Below are 17 crystals that contain tungsten with their elastic constant C33, minimum optical phonon frequency, elastic constant C44 and shear modulus, as calculated using UPET with PET-MAD-S 1.6.

| crystal | structure | C33 (GPa) | min. optical phonon at Γ (cm⁻¹) | C44 (GPa) | shear modulus (GPa) |
|---|---|---|---|---|---|
| W3MoO12 | P4/mmm | 564.87 | -335.10 | 63.6 | 117 |
| Na2TiWO6 | P4/mmm | 342.45 | -172.85 | 70.6 | 102 |
| Ba2CaWSe6 | I4/m | 91.42 | 27.29 | 4.3 | 13 |
| TaRuWC | P-6m2 | 544.37 | 42.78 | 85.1 | 120 |
| TaAl2WN4 | P3m1 | 562.30 | 45.88 | 93.7 | 120 |
| TaWMo2N4 | P3m1 | 581.44 | 46.90 | 38.2 | 61 |
| TaW2N3 | P-6m2 | 583.46 | 75.80 | 82.6 | 123 |
| TaW2Mo3 | P4/mmm | 341.19 | 84.24 | 94.6 | 99 |
| AlWN2 | P6_3/mmc | 762.24 | 87.74 | 151.5 | 189 |
| HfWMoC2 | R3m | 424.35 | 90.25 | 148.6 | 132 |
| HfW2MoN4 | P-3m1 | 635.56 | 93.88 | 252.9 | 189 |
| W4BO | I-4m2 | 442.41 | 98.54 | 62.0 | 100 |
| WSiGe | P4/nmm | 408.97 | 117.16 | 153.1 | 152 |
| RuWO4 | P-42_1m | 351.70 | 125.19 | 97.8 | 98 |
| NbW3 | P4/mmm | 342.84 | 130.15 | 101.3 | 103 |
| RhW | P4/mmm | 412.41 | 148.22 | 149.7 | 119 |
| W2SiB | P-6m2 | 412.09 | 156.62 | 211.4 | 140 |

Minimum optical phonon frequency ranges from -335.10 cm⁻¹ for W3MoO12 up to 156.62 cm⁻¹ for W2SiB. Minimum optical phonon frequency and elastic constant C44 tend to rise together here, with some exceptions. One exception: W4BO has the higher minimum optical phonon frequency (98.54 cm⁻¹ against 45.88 cm⁻¹ for TaAl2WN4), yet its elastic constant C44 (62.0 GPa) is lower than that of TaAl2WN4 (93.7 GPa). For the 4 entries that contain oxygen, the mean minimum optical phonon frequency comes to -71.06 cm⁻¹. For the rest it is 88.22 cm⁻¹. In the table below, a negative phonon frequency stands for an imaginary one, and its presence indicates that the structure is unstable as given.